A table of computed volume per atom and formation energy for crystals of space group C2/m that contain nickel

We calculated the volume per atom and formation energy of 8 crystals of space group C2/m that contain nickel with MACE-MPA-0. The runs were done in MACE. The table below collects the results.

| crystal | volume per atom (Å³) | formation energy (eV/atom) |
|---|---|---|
| CoNi2B3 | 7.904 | -0.282 |
| Ni3Bi4 | 21.529 | 0.005 |
| MnFe2CoNi2Pt2 | 12.964 | -0.122 |
| Al2Ni | 13.623 | -0.288 |
| Co2NiIrSi8 | 13.698 | -0.468 |
| Fe4NiPtIr2 | 13.121 | -0.077 |
| Ni3Se4 | 16.965 | -0.280 |
| NiCu4 | 11.765 | 0.004 |

Knowing the volume per atom of a crystal here does not indicate its formation energy in any clear way. The volume per atom reaches its maximum of 21.529 Å³ for Ni3Bi4. Its minimum, 7.904 Å³, belongs to CoNi2B3.